For this numerical experiment the band gap on the k-point mesh and maximum atomic spin moment of 6 crystals of four elements were calculated with r2SCAN, using VASP, and the results are collected in the following table. Before these calculations, the crystal structures had been relaxed with PBE+U. Gaps under 0.1 eV are given as zero. The column giving the mean atomic mass is determined by the formula of each crystal rather than by the calculations.

\begin{tabular}{lrrr}
\hline
crystal & gap on the k-point mesh (eV) & mean atomic mass (u) & max. spin moment of an atom (μB) \\
\hline
LiNi2PbF9 (C2/c) & 0.00 & 38.7 & 1.8 \\
NbFe3Co2O8 (C2) & 0.00 & 36.2 & 3.9 \\
SrMn2Ru2O9 (Cmcm) & 0.00 & 38.8 & 4.1 \\
LiFe2P2O8 (Cm) & 0.30 & 23.7 & 4.1 \\
LiV3Fe2O8 (R3m) & 0.00 & 28.5 & 4.1 \\
RbFeNiF6 (C2/c) & 1.21 & 34.9 & 4.3 \\
\hline
\end{tabular}

Within the table, RbFeNiF6 has the largest maximum atomic spin moment, at 4.3 μB, while LiNi2PbF9 has the smallest, at 1.8 μB. A general tendency emerges from the data, in that a larger band gap on the k-point mesh is usually found in crystals with a larger maximum atomic spin moment.